The band gaps were calculated for 9 crystals of space group Amm2. The method is LDA. The program is Quantum ESPRESSO. The structures come from an earlier relaxation with PBE+D3(BJ). Note on the mean atomic mass: it is taken from the formula. It was not calculated.

\begin{tabular}{lrr}
\hline
crystal & mean atomic mass (u) & band gap (eV) \\
\hline
Al2B4SbN5 & 24 & 0.57 \\
AlB5N6 & 14 & 2.90 \\
Al2B4PN5 & 17 & 0.85 \\
AlB5Sb6 & 68 & 0.00 \\
Al3B3P2N4 & 19 & 0.00 \\
In2B4P3N3 & 34 & 0.52 \\
AlB5P6 & 22 & 0.39 \\
AlB5As6 & 44 & 0.31 \\
Al3In3P2N4 & 45 & 0.00 \\
\hline
\end{tabular}

Consider AlB5N6 2.90 eV, AlB5P6 0.39 eV, AlB5As6 0.31 eV, AlB5Sb6 0.00 eV. One element goes down a group from each crystal to the next. The band gap falls every time. Crystals with a larger band gap mostly have a lower mean atomic mass. Compare In2B4P3N3 and Al3B3P2N4. In2B4P3N3 has a larger band gap, 0.52 eV against 0.00 eV. Yet its mean atomic mass is higher, 34 u against 19 u.

Measured band gaps are usually larger than those from LDA.